Crystals that contain silicon compared by formation energy, effective electron mass, effective hole mass and volume per atom

We calculated the formation energy, effective electron mass, effective hole mass and volume per atom for 7 crystals that contain silicon with PBEsol in GPAW, and the results are listed below.

| crystal | structure | formation energy (eV/atom) | electron mass (mₑ) | hole mass (mₑ) | volume per atom (Å³) |
|---|---|---|---|---|---|
| ZrHfTiSiO8 | I-4m2 | -3.2072 | 1.57 | 4.9 | 11.50 |
| Zr2SiGeO8 | Pm | -2.7488 | 0.52 | 1.8 | 10.66 |
| ZrSiO4 | P-4m2 | -2.6687 | 0.34 | 1.8 | 9.98 |
| Cs2SiCl3F3 | Fmm2 | -2.4065 | 0.57 | 1.4 | 25.69 |
| MgCdSi2As2P2 | C2 | -0.2492 | 0.45 | 0.3 | 22.12 |
| Be2SiGeAs3P | P1 | -0.2173 | 0.30 | 0.2 | 18.68 |
| Si3Ge2 | C2/m | 0.0139 | 0.25 | 0.2 | 21.17 |

The formation energy runs from -3.2072 eV/atom for ZrHfTiSiO8 up to 0.0139 eV/atom for Si3Ge2. Crystals with a larger effective hole mass mostly have a lower formation energy. We can split the table into two groups: 3 crystals that contain oxygen, with a mean formation energy of -2.8749 eV/atom, and the rest, with a mean of -0.7148 eV/atom.